For 15 films with (11-20) faces, the density of states near the Fermi level and work function were computed with PBEsol using GPAW, and the results are collected in the following table. The crystal structures used here had previously been relaxed with PBE.

```
crystal,crystal structure,film,DOS within 0.2 eV of the Fermi level (states/eV per atom),work function (eV)
FeCo(11-20),WC type,8.7 Å,0.96,4.2
GaHg2PtPb2(11-20),R-3m,4.7 Å,0.54,3.9
HfSi(11-20),NiAs type,13.1 Å,0.40,4.4
VN(11-20),WC type,4.1 Å,1.06,4.1
WN(11-20),WC type,10.0 Å,0.45,4.5
Si2GeC(11-20),R3m,5.1 Å,0.33,4.8
SiGe2Pb(11-20),R3m,6.3 Å,0.28,4.2
Ti2Cu3W(11-20),–,"8 Å, W at the surface",1.00,4.4
SnGeSiC(11-20),R3m,9.4 Å,0.33,4.5
Co2PBr(11-20),P-6m2,6.5 Å,0.97,4.8
HfNbC2(11-20),R-3m,9.7 Å,0.37,3.7
CuAuSn2(11-20),P-3m1,6.5 Å,0.59,4.4
In2SbP(11-20),–,"8 Å, P at the surface",0.39,4.1
SiGe2C(11-20),P3m1,5.4 Å,0.62,4.9
ZrTe(11-20),WC type,15.2 Å,0.51,3.7
```

Of the crystals listed, VN(11-20) has the highest density of states near the Fermi level, 1.06 states/eV per atom, and SiGe2Pb(11-20) has the lowest density of states near the Fermi level, 0.28 states/eV per atom. No tendency linking the work function to the density of states near the Fermi level could be identified from these data. For the subset of 5 crystals that contain silicon, the average density of states near the Fermi level amounts to 0.39 states/eV per atom, whereas the other crystals average 0.68 states/eV per atom.